Computed maximum gap near the Fermi level and substitution energy for fluorine-doped crystals

For 13 fluorine-doped crystals, the maximum gap near the Fermi level and substitution energy were obtained from PBE calculations in VASP and are collected in the following table.

| crystal | crystal structure | defect | max. gap near the Fermi level (eV) | substitution energy (eV) |
|---|---|---|---|---|
| Y2SiGeO7 | Cm | F-doped, cell of 33 atoms | 2.9 | 1.756 |
| Mg5ZnO6 | C2/m | F-doped, cell of 24 atoms | 2.8 | 1.736 |
| YTaO4 | P2/c | F-doped, cell of 24 atoms | 3.9 | 1.544 |
| Mg4ZnO5 | R-3m | F-doped, cell of 40 atoms | 2.6 | 1.130 |
| Ba2SrZr2SnO9 | Cmmm | F-doped, cell of 30 atoms | 2.7 | 0.677 |
| MgZnO2 | R-3m | F-doped, cell of 32 atoms | 1.6 | 0.670 |
| Sc2O3 | C2/m | F-doped, cell of 30 atoms | 3.4 | 0.653 |
| TaNO | P2_1/c | F-doped, cell of 24 atoms | 1.9 | 0.626 |
| SiPbO3 | cubic perovskite | F-doped, cell of 40 atoms | 1.1 | 0.593 |
| TaNbO5 | P2_1/m | F-doped, cell of 28 atoms | 1.8 | 0.247 |
| ZrHfTi2O8 | Pmm2 | F-doped, cell of 24 atoms | 2.5 | 0.132 |
| Zn2GeSnO6 | R3 | F-doped, cell of 40 atoms | 0.9 | -0.085 |
| GaInO3 | Cm | F-doped, cell of 30 atoms | 0.9 | -0.276 |

In most cases, the maximum gap near the Fermi level is larger where the substitution energy is higher. A deviation is observed for F-doped Mg4ZnO5 compared with F-doped Sc2O3. Its substitution energy is higher (1.130 eV against 0.653 eV), but its maximum gap near the Fermi level (2.6 eV) is smaller than that of F-doped Sc2O3 (3.4 eV).

All defects are neutral, and their energies refer to atoms exchanged with the pure elements.